Defect formation energy, maximum shift of a host atom and outward shift of the neighbours for a set of germanium vacancies

For 7 germanium vacancies, the defect formation energy, maximum shift of a host atom and outward shift of the neighbours were calculated with PBE using GPAW, and the results are collected in the table below.

| crystal | crystal structure | defect | defect formation energy (eV) | max. shift of a host atom (Å) | mean outward shift of neighbours (Å) |
|---|---|---|---|---|---|
| SrCaGe | Pnma | Ge vacancy, cell of 23 atoms | 2.96 | 0.2 | 0.05 |
| W3Si4Ge2 | Fmm2 | Ge vacancy, cell of 26 atoms | 1.76 | 0.2 | -0.04 |
| Si5Ge | P3m1 | Ge vacancy (site 2 of 2), cell of 47 atoms | 3.33 | 0.4 | -0.15 |
| Ge | diamond | Ge vacancy, cell of 31 atoms | 2.59 | 0.2 | -0.21 |
| Si2Ge | Cm | Ge vacancy (site 4 of 4), cell of 35 atoms | 3.20 | 0.5 | -0.25 |
| Ge7Pb | P3m1 | Ge vacancy (site 4 of 7), cell of 31 atoms | 0.03 | 2.2 | -0.61 |
| GeS2 | I-42d | Ge vacancy, cell of 23 atoms | 3.19 | 0.9 | -0.66 |

In most cases, a larger maximum shift of a host atom is accompanied by a smaller outward shift of the neighbours. The tendency does not hold for the Ge vacancy in Si5Ge and the Ge vacancy in Ge. The maximum shift of a host atom is 0.4 Å for the Ge vacancy in Si5Ge and 0.2 Å for the Ge vacancy in Ge, but the outward shift of the neighbours of the Ge vacancy in Si5Ge, -0.15 Å, is larger than the -0.21 Å of the Ge vacancy in Ge.

Energies are reported for neutral defects, the atoms being exchanged with the pure elements.